# Calculated surface energy and mean nearest-neighbour distance of films with (001) faces

For 12 films with (001) faces we calculated the surface energy and mean nearest-neighbour distance with SevenNet-l3i5 in SevenNet 0.13.0, and the results are in the table below.

| crystal | crystal structure | film | surface energy (J/m²) | mean nearest-neighbour distance (Å) |
|---|---|---|---|---|
| Sn(001) | P6/mmm | 6.5 Å | 0.152 | 3.064 |
| PtW(001) | Pmma | 10.0 Å | 1.437 | 2.712 |
| Ir(001) | fcc | 15.3 Å | 2.701 | 2.692 |
| Ti2Si3Ge(001) | P2/c | 8.6 Å | 1.557 | 2.564 |
| CoCu2(001) | I4/mmm | 16.8 Å | 1.298 | 2.470 |
| TiSi(001) | Pnma | 7.5 Å | 2.346 | 2.463 |
| MnFe6(001) | C2/m | 5.6 Å | 2.276 | 2.428 |
| Zr2HfCN2(001) | Immm | 19.6 Å | 1.716 | 2.256 |
| Ti2NbCN2(001) | Immm | 13.7 Å | 2.088 | 2.126 |
| Ti2O3(001) | Pnma | 16.4 Å | 1.576 | 2.017 |
| HfTiO4(001) | P2/c | 7.7 Å | 1.028 | 1.956 |
| ScAlO3(001) | C2/m | 12.8 Å | 0.972 | 1.935 |

The mean nearest-neighbour distance ranges from 1.935 Å for ScAlO3(001) up to 3.064 Å for Sn(001). For these crystals, knowing the surface energy tells you little about the mean nearest-neighbour distance.